Using VASP at the r2SCAN+D3(BJ) level, we calculated the formation energy, volume per atom and band gap of 11 crystals that contain tin. The values are listed below. Note the mean atomic mass column: it comes straight from the formula rather than from the calculations.

```
crystal	formation energy (eV/atom)	volume per atom (Å³)	mean atomic mass (u)	band gap (eV)
GeSn3Se8 (P2/m)	-0.3619	25.5	88.38	0.6
Pt3SnTe8 (C2/m)	-0.3656	26.3	143.73	0.0
SiSn3Se4S4 (P-3m1)	-0.4461	23.3	69.03	0.7
Sn2Se3S (P2/m)	-0.4691	25.5	84.40	1.1
TiSn3Se7S (Pm)	-0.6376	24.9	82.40	0.0
NbSnSe4 (C2/m)	-0.6428	24.7	87.92	0.0
NbSn2SeS5 (P3m1)	-0.7276	22.2	63.29	0.0
CdCuSnO3 (P4mm)	-0.9438	13.0	57.11	0.0
ZrSn2S6 (C2/m)	-0.9649	23.1	57.89	1.0
HfSnTeS3 (Pm)	-1.0117	25.8	86.83	0.0
HgSnF6 (P4/mmm)	-2.0804	20.1	54.16	0.0
```

As the mean atomic mass becomes higher, the volume per atom mostly becomes larger too, with some exceptions. The trend does not hold everywhere. Compare NbSnSe4 and Sn2Se3S, with a mean atomic mass of 87.92 u and 84.40 u respectively. Although NbSnSe4 has the higher mean atomic mass, its volume per atom of 24.7 Å³ is smaller than the 25.5 Å³ found for Sn2Se3S.

These results do not show whether each crystal can be made, and a number of them are purely hypothetical.